This table presents the formation energy, lattice parameter b and density of 9 crystals of space group P1 that contain selenium. The values were computed with PET-OMat-S using UPET. The mean atomic mass is not a result of the calculations but follows directly from the chemical formula.

| crystal | mean atomic mass (u) | formation energy (eV/atom) | b (Å) | density (g/cm³) |
|---|---|---|---|---|
| BeCu2GeTe3Se | 83.81 | −0.2121 | 5.8888 | 5.62 |
| BeCu2GeTeSe3 | 71.66 | −0.3150 | 5.6815 | 5.39 |
| In4TeSeS4 | 79.41 | −0.4314 | 6.9238 | 5.21 |
| Ga4Ag4TeSeS6 | 69.33 | −0.4650 | 6.9088 | 4.88 |
| Ga2TeSe2 | 85.00 | −0.4911 | 7.0083 | 4.92 |
| AlGaIn2Se3S3 | 65.94 | −0.5615 | 6.5820 | 4.89 |
| Cd4TeSe2S | 95.91 | −0.5745 | 8.4599 | 5.23 |
| MgZnCd6Hg2Se10 | 97.75 | −0.6019 | 7.5303 | 5.58 |
| Mg7Zn2CdSe4S6 | 46.08 | −1.1471 | 7.0419 | 3.17 |

A higher formation energy is usually accompanied by a smaller lattice parameter b in this table. Not every crystal fits. In4TeSeS4 has a higher formation energy than AlGaIn2Se3S3 (−0.4314 eV/atom against −0.5615 eV/atom), but a larger lattice parameter b (6.9238 Å against 6.5820 Å). Cd4TeSe2S and Mg7Zn2CdSe4S6 also run against the tendency: the formation energy is higher for Cd4TeSe2S, at −0.5745 eV/atom compared with −1.1471 eV/atom, while the lattice parameter b of Cd4TeSe2S, 8.4599 Å, is larger than that of Mg7Zn2CdSe4S6, 7.0419 Å. For the 3 crystals that contain cadmium, the lattice parameter b averages 7.6774 Å. The other crystals have a mean value of 6.4989 Å. Of all the entries, Cd4TeSe2S shows the largest lattice parameter b (8.4599 Å) and BeCu2GeTeSe3 the smallest (5.6815 Å).